## Crystals that contain tellurium compared by band gaps

We calculated the band gaps for 8 crystals that contain tellurium, using PBE+D3 in Quantum ESPRESSO 7.5, and collected the results in the table that follows. Before any of this, the structures had been relaxed with a different method, PBEsol. The mean atomic mass is just the formula worked out, not something the calculations produce.

```
crystal     structure  band gap (eV)  mean atomic mass (u)
Ag2Te          P2_1/c          0.000                114.45
InAuTe2          R-3m          0.000                141.75
CdHgTeS           R3m          0.000                118.16
CdHgTeSe          R3m          0.000                129.89
Cd2TeSe           R3m          0.252                107.85
Zn2TeS           P3m1          0.312                 72.60
ZnCu2SiTe4        I-4          0.444                 91.37
BaTeO3         P2_1/m          2.509                 62.59
```

If you sort by band gap, the mean atomic masses tend to drop as you go, so a larger band gap mostly goes with a lower mean atomic mass. Compare ZnCu2SiTe4 with Zn2TeS. The band gap is larger for ZnCu2SiTe4 (0.444 eV against 0.312 eV), but the mean atomic mass of ZnCu2SiTe4 is higher (91.37 u against 72.60 u). The band gaps from PBE+D3 are usually on the small side compared with measured ones.